For 6 crystals of three elements, we calculated the elastic constant C11 and Debye temperature with SOGGA, using VASP, and collect the results here.

| crystal | C11 (GPa) | elastic Debye temperature (K) |
|---|---|---|
| Ti2Co3Ir3 (R-3m) | 546.2 | 471.49 |
| LaScO3 (P-6m2) | 157.8 | 381.20 |
| LaLuO3 (P-6m2) | 144.2 | 315.10 |
| GaAgSe2 (I-42d) | 81.3 | 202.39 |
| InAgSe2 (I-42d) | 67.1 | 173.00 |
| AgInTe2 (I-42d) | 57.7 | 161.47 |

The order by Debye temperature matches the order by elastic constant C11 entry for entry. Taken as a group, the 3 crystals that contain silver have a mean Debye temperature of 178.95 K, while the others have one of 389.26 K. In this set, the Debye temperature is highest for Ti2Co3Ir3 (471.49 K) and lowest for AgInTe2 (161.47 K).